### Results for sulfur-doped crystals that contain selenium: gap between filled and empty levels and change in volume per atom

Here you will find 8 sulfur-doped crystals that contain selenium together with their gap between filled and empty levels and change in volume per atom. Every value comes from a PBEsol calculation run in Quantum ESPRESSO.

```
crystal   crystal structure                     defect  gap between filled and empty levels (eV)  change in volume (%)
La2SeO2               P-3m1  S-doped, cell of 30 atoms                                       2.4                 -0.74
ZnCd3Se4              P-43m  S-doped, cell of 32 atoms                                       0.6                 -0.85
Pb6Te5Se               P2/m  S-doped, cell of 24 atoms                                       0.4                 -1.47
FeSe2                  Pnnm  S-doped, cell of 24 atoms                                       0.4                 -1.08
PbSe              rock salt  S-doped, cell of 32 atoms                                       0.1                 -0.59
Y2HSe2I                Pmm2  S-doped, cell of 24 atoms                                       0.1                 -0.86
ZrSiSe               P4/nmm  S-doped, cell of 24 atoms                                       0.0                 -0.92
Hg3Te2Se              I-4m2  S-doped, cell of 30 atoms                                       0.0                 -0.81
```

Knowing the change in volume per atom of a crystal here tells you little about its gap between filled and empty levels.